## Calculated mean nearest-neighbour distance and surface energy for films with (010) faces that contain nitrogen

Let's start with the table. It holds the mean nearest-neighbour distance and surface energy of 12 films with (010) faces that contain nitrogen, all computed with SevenNet-0 in SevenNet.

```
crystal          crystal structure   film  mean nearest-neighbour distance (Å)  surface energy (J/m²)
Hf2Ti2NbN5(010)               Imm2  8.8 Å                                 2.11                    1.2
Ge2SiN4(010)                P2_1/m  6.0 Å                                 1.73                    2.0
Hf3C2N(010)                   Immm  4.6 Å                                 2.18                    1.5
Al3Ga2P4N(010)                  Cm  7.4 Å                                 2.17                    0.7
Ge2N2O(010)                     Cc  8.1 Å                                 1.81                    1.3
Ti2CN(010)                    Pmmn  8.5 Å                                 2.07                    1.6
InAlN2(010)                 Pmn2_1  5.9 Å                                 1.98                    2.7
Hf4CN3(010)                   C2/m  8.0 Å                                 2.18                    2.3
ZrTiNbN3(010)                 Imm2  4.4 Å                                 2.02                    1.2
LaCN2Cl(010)                P2_1/m  4.0 Å                                 1.79                    0.3
YScN2(010)                    C2/m  6.6 Å                                 2.13                    1.9
ZrHf2CN2(010)                 Imm2  9.1 Å                                 2.22                    1.3
```

The surface energy is highest for InAlN2(010) (2.7 J/m²) and lowest for LaCN2Cl(010) (0.3 J/m²). If you look for a relation between the mean nearest-neighbour distance and the surface energy here, you won't find a clear one.